Crystals that contain barium, calculated band gap and effective electron mass

For 6 crystals that contain barium, the band gap and effective electron mass were calculated with r2SCAN+D4 in VASP and are given in the table.

| crystal | band gap (eV) | electron mass (mₑ) |
|---|---|---|
| BaLaAgTeO6 (F-43m) | 0.78 | 0.41 |
| BaMg3O4 (Pm-3m) | 0.81 | 0.27 |
| Ba3MgO4 (Pm-3m) | 1.09 | 0.30 |
| BaO (NiAs type) | 2.90 | 0.55 |
| BaLiLaTeO6 (F-43m) | 4.04 | 1.61 |
| BaClF (P4/nmm) | 5.94 | 0.55 |

Of all entries, BaLiLaTeO6 has the largest effective electron mass, at 1.61 mₑ, and BaMg3O4 the smallest, at 0.27 mₑ. On the whole, sorting by effective electron mass also sorts by band gap, with some departures. An exception: BaLaAgTeO6, with effective electron mass 0.41 mₑ, has a band gap of 0.78 eV, while BaMg3O4, with effective electron mass 0.27 mₑ, has 0.81 eV. So BaLaAgTeO6 has the larger effective electron mass, but its band gap is smaller.